The table below holds the change in volume per atom and distance to the site's neighbours for 14 point defects in crystals that contain aluminium. All values are computed with PBEsol in VASP.

| crystal | crystal structure | defect | change in volume (%) | mean distance to neighbours (Å) |
|---|---|---|---|---|
| Al3In2Sb2As3 | R3m | Si-doped, cell of 30 atoms | -2.143 | 2.51 |
| Al3InSb3As | R3m | 8.33% Se | -0.734 | 2.69 |
| Al2NiCu | P2/m | Si-doped, cell of 32 atoms | -0.694 | 2.59 |
| Al4Ag3 | R3m | Si-doped, cell of 28 atoms | -0.514 | 2.84 |
| KNaAl2Ge2 | P4mm | 12.5% Si | -0.194 | 2.56 |
| Al3Co2 | C2/m | 25% Fe | -0.095 | 2.58 |
| Al4Ni3Cu | R-3m | 25% Ga | 0.193 | 2.66 |
| Al2PN | R3m | Se-doped, −1.5% biaxial strain in the (0001) plane, cell of 28 atoms | 0.199 | 2.38 |
| AlGaIn2N4 | I-4 | 12.5% Cd | 0.256 | 2.23 |
| InAlSb2 | Cm | 12.5% Hf | 0.301 | 2.79 |
| GaAlN2 | P3m1 | Ge-doped, +1.6% biaxial strain in the (0001) plane, cell of 32 atoms | 0.794 | 1.97 |
| AlIn2SbAs2 | P3m1 | 25% Mg, −1.6% biaxial strain in the (0001) plane | 1.077 | 2.66 |
| Al5CuAg4 | P-6m2 | 8.33% Cd | 1.187 | 2.88 |
| AlBP2 | P3m1 | Ge-doped, cell of 36 atoms | 3.137 | 2.45 |

The distance to the site's neighbours and the change in volume per atom appear unrelated in this set of crystals.